Sheets that contain selenium: effective hole mass, effective electron mass and layer spacing

This table covers 8 sheets that contain selenium. For each crystal it gives effective hole mass, effective electron mass and layer spacing. The values come from rev-vdW-DF2 calculations run in VASP 6.6.1.

| crystal | form | hole mass (mₑ) | electron mass (mₑ) | layer spacing (Å) |
|---|---|---|---|---|
| BiSbTe2Se | 3 layers | 0.403 | 0.09 | 10.0610 |
| GaInSe2 | 3 layers | 1.692 | 0.13 | 8.2203 |
| InSe | 3 layers | 1.491 | 0.13 | 8.3465 |
| Ge5Sn3Se4S4 | 2 layers | 0.309 | 0.26 | 11.1069 |
| HfSe2 | 2 layers | 0.177 | 0.33 | 6.1700 |
| GeSn2Se3S3 | 2 layers | 0.530 | 0.34 | 5.9552 |
| SnSeS | 2 layers | 0.403 | 0.34 | 5.9851 |
| HfSn2SeS5 | 2 layers | 0.385 | 1.07 | 5.9591 |

Crystals with a larger effective electron mass mostly have a smaller layer spacing. The tendency does not hold for every pair. For Ge5Sn3Se4S4, the effective electron mass is larger than for GaInSe2 (0.26 mₑ and 0.13 mₑ), but the layer spacing is larger (11.1069 Å and 8.2203 Å). The layer spacing is largest for Ge5Sn3Se4S4 (11.1069 Å) and smallest for GeSn2Se3S3 (5.9552 Å).